Computed defect formation energy and maximum gap near the Fermi level for point defects in crystals that contain indium

What follows are the calculated defect formation energy and maximum gap near the Fermi level of 9 point defects in crystals that contain indium. The method was PBE, and the program was CP2K.

| crystal | crystal structure | defect | defect formation energy (eV) | max. gap near the Fermi level (eV) |
|---|---|---|---|---|
| ScInO3 | P6_3/mmc | In-on-Sc antisite, cell of 30 atoms | 5.203 | 2.09 |
| Sc2InN3 | C2/m | In vacancy, cell of 23 atoms | 4.479 | 1.31 |
| Ga5InP6 | Cm | P vacancy (site 5 of 6), cell of 23 atoms | 2.203 | 0.38 |
| CrInH2O4 | Pm | H interstitial, cell of 33 atoms | 1.581 | 1.35 |
| In4As3P | P-43m | As-on-In antisite, cell of 32 atoms | 1.533 | 0.31 |
| Sc2GaInO6 | P-3m1 | Ga interstitial, cell of 31 atoms | 1.396 | 2.00 |
| AlGaInP3 | Imm2 | In-on-Ga antisite, cell of 30 atoms | 0.424 | 1.42 |
| In2CdO4 | spinel | In-on-Cd antisite, cell of 28 atoms | −0.353 | 0.59 |
| YSc2InN4 | I-4m2 | Sc-on-In antisite, cell of 32 atoms | −4.595 | 0.65 |

The maximum gap near the Fermi level is largest for the In-on-Sc antisite in ScInO3 (2.09 eV) and smallest for the As-on-In antisite in In4As3P (0.31 eV). For this set of crystals, the maximum gap near the Fermi level does not track the defect formation energy. Among the crystals, 4 contain scandium. Their mean maximum gap near the Fermi level is 1.51 eV, compared with 0.81 eV for the others.

All defects here are neutral. Their energies assume that atoms are exchanged with the pure elements.